The following table collects the calculated mean nearest-neighbour distance and density of 12 crystals of two elements. The calculations were carried out in LAMMPS at the EAM level. No calculation enters the mean atomic mass, which is given by the formula of each crystal.

| crystal | structure | mean nearest-neighbour distance (Å) | mean atomic mass (u) | density (g/cm³) |
|---|---|---|---|---|
| Fe3Co | Fm-3m | 2.467 | 56.62 | 8.14 |
| FeCo3 | Pmm2 | 2.504 | 58.16 | 8.64 |
| NiCu3 | C2/m | 2.527 | 62.33 | 8.85 |
| ZrNi2 | cubic Laves | 2.562 | 69.54 | 8.61 |
| Ti3W | R-3m | 2.807 | 81.86 | 7.88 |
| CoAg | Fdd2 | 2.615 | 83.40 | 9.70 |
| TiMo4 | I4/m | 2.732 | 86.33 | 9.01 |
| Ag3Pd | P6_3/mmc | 2.825 | 107.51 | 10.85 |
| TiTa | P4/mmm | 2.793 | 114.41 | 10.85 |
| Ta7Ni6 | R-3m | 2.556 | 124.52 | 14.52 |
| NiAu | C2/m | 2.594 | 127.83 | 15.15 |
| WMo | Pmm2 | 2.740 | 139.90 | 14.65 |

The density ranges from 7.88 g/cm³ for Ti3W to 15.15 g/cm³ for NiAu. The mean atomic mass and the density tend to rise together across the table. An exception is Ti3W compared with FeCo3. Although Ti3W has the higher mean atomic mass, 81.86 u against 58.16 u, its density of 7.88 g/cm³ is lower than the 8.64 g/cm³ of FeCo3. The atoms of Ti3W take up more room than those of FeCo3, at 17.26 Å³ against 11.18 Å³ per atom. This is the reason why Ti3W is less dense despite its heavier atoms.